The table lists 12 films with (100) faces with their electron affinity, ionisation energy and minimum direct gap. All values come from vdW-DF-cx calculations run in SIESTA. Before these calculations, the crystal structures had been relaxed. The method for that was PBEsol.

| crystal | crystal structure | film | electron affinity (eV) | ionisation energy (eV) | minimum direct gap (eV) |
|---|---|---|---|---|---|
| MgTaNbO6(100) | P-42_1m | 7.1 Å | 5.06 | 7.777 | 2.76 |
| TaPO5(100) | P4/nmm | 16.2 Å | 4.95 | 7.565 | 2.84 |
| AlIn4As3P2(100) | I-4m2 | 6.3 Å | 4.65 | 5.021 | 0.87 |
| NbAlO4(100) | C2/m | 17.4 Å | 4.50 | 7.614 | 3.24 |
| Ga3AsP2(100) | Cmc2_1 | 17.5 Å | 3.73 | 4.996 | 1.45 |
| Zn4CdSe5(100) | I-4m2 | 8.1 Å | 3.68 | 5.640 | 1.96 |
| SnPb4Se5(100) | I4/mmm | 8.6 Å | 3.68 | 4.486 | 0.87 |
| LiAgSe(100) | P2_1 | 8.2 Å | 3.36 | 5.145 | 1.91 |
| NaZnAs(100) | P4/nmm | 4.1 Å | 2.46 | 3.149 | 0.69 |
| HfO2(100) | P4_2/nmc | 3.6 Å | 2.13 | 6.017 | 3.94 |
| La2Si3N4O3(100) | P-42_1m | 11.7 Å | 2.03 | 3.958 | 2.00 |
| Sr4BiSb(100) | I4mm | 5.0 Å | 0.52 | 0.791 | 0.32 |

MgTaNbO6(100) has the highest ionisation energy here, 7.777 eV. Sr4BiSb(100) has the lowest, 0.791 eV. The ionisation energy and the minimum direct gap tend to move together. A higher ionisation energy usually comes with a larger minimum direct gap. There can be exceptions. Not every pair follows this. For MgTaNbO6(100), the ionisation energy is 7.777 eV, above the 6.017 eV of HfO2(100). But the minimum direct gap of MgTaNbO6(100) is 2.76 eV, which is smaller than the 3.94 eV of HfO2(100). Group the crystals. The 5 that contain oxygen have a mean ionisation energy of 6.586 eV. The remaining ones have a mean of 4.175 eV.